Computed values of maximum shift of a host atom and outward shift of the neighbours for point defects in crystals that contain arsenic

The table below lists the maximum shift of a host atom and outward shift of the neighbours of 11 point defects in crystals that contain arsenic. All values were calculated with PBE using VASP.

```
crystal         crystal structure                                              defect  max. shift of a host atom (Å)  mean outward shift of neighbours (Å)
Ga2InAs3                     P3m1   As-on-Ga antisite (site 2 of 2), cell of 24 atoms                           0.11                                 0.078
Al2In3As3P2                   R3m  Al-on-In antisite (next to 4 As), cell of 30 atoms                           0.17                                -0.146
Ni2SbAs                     P-6m2                        Ni vacancy, cell of 31 atoms                           0.20                                -0.039
BaZnAsF                    P4/nmm                         F vacancy, cell of 31 atoms                           0.21                                 0.188
Na3Sc3Ag6As4P2               P321                         P vacancy, cell of 35 atoms                           0.22                                -0.080
NiAsSe                      P2_13                 Se-on-Ni antisite, cell of 24 atoms                           0.24                                 0.221
AlIn3As4                      R3m          In vacancy (site 3 of 3), cell of 31 atoms                           0.35                                -0.310
AlInAsP                        Pm          Al vacancy (site 2 of 3), cell of 23 atoms                           0.50                                -0.259
In5Sb3As2                     R3m          Sb vacancy (site 1 of 3), cell of 29 atoms                           0.67                                -0.150
Al5SbAs3P                     R3m          As vacancy (site 1 of 3), cell of 29 atoms                           1.15                                -0.434
TaNbAs2O10                     Pm          O vacancy (site 1 of 10), cell of 27 atoms                           1.65                                 0.223
```

For these crystals, knowledge of the outward shift of the neighbours gives no clear indication of the maximum shift of a host atom. Of all entries, the outward shift of the neighbours of the O vacancy in TaNbAs2O10 is the largest, with 0.223 Å. The outward shift of the neighbours of the As vacancy in Al5SbAs3P is the smallest, with -0.434 Å. The comparison of the Se-on-Ni antisite in NiAsSe with the O vacancy in TaNbAs2O10 is instructive. With an outward shift of the neighbours of 0.221 Å and 0.223 Å, respectively, the two are almost alike in this respect, but their maximum shifts of a host atom of 0.24 Å and 1.65 Å are clearly distinct.